### Computed mean nearest-neighbour distance, ionisation energy and band gap of films with (010) faces

The table lists mean nearest-neighbour distance, ionisation energy and band gap for 17 films with (010) faces. I calculated every value with PBEsol, running VASP 6.6.1.

```
crystal,crystal structure,film,mean nearest-neighbour distance (Å),ionisation energy (eV),band gap (eV)
SnSiO4(010),P2_12_12,4.9 Å,1.73,8.13,2.957
K2SCl2O5(010),–,"11 Å, S at the surface",1.78,6.30,3.450
TiO2(010),Pbcn,8.2 Å,1.84,7.19,2.650
Mg2SiO4(010),Pbam,8.8 Å,1.84,5.93,3.622
TeO2(010),P2_12_12_1,4.9 Å,1.87,5.65,2.995
ZnWO4(010),P2/c,11.4 Å,1.87,7.16,2.951
ScAlN2(010),Cm,5.1 Å,1.90,4.26,1.804
Cu2SiSeS2(010),Imm2,5.5 Å,2.17,4.86,0.658
AlGaS3(010),Cc,6.4 Å,2.23,6.02,2.168
CoAs2(010),P2_1/c,5.8 Å,2.27,4.91,0.222
Al3Ga2AsP4(010),Cm,7.8 Å,2.34,5.53,1.169
AlGa2InP4(010),Cm,7.8 Å,2.35,5.54,1.665
Al2Se3(010),Cc,10.0 Å,2.37,5.89,1.748
AlGa2As2P(010),Cm,5.9 Å,2.38,5.25,0.228
Al6SbAsP4(010),Cm,11.9 Å,2.38,5.09,0.552
Ca2ZrSnS6(010),P2_1/c,7.0 Å,2.47,5.88,1.244
Mg2Zn2Te3S(010),Cm,10.6 Å,2.49,5.51,2.030
```

Where the band gap is larger, the ionisation energy tends to be higher too. Against this, Mg2SiO4(010) has a larger band gap than TiO2(010) (3.622 eV against 2.650 eV), while its ionisation energy is lower: 5.93 eV against 7.19 eV.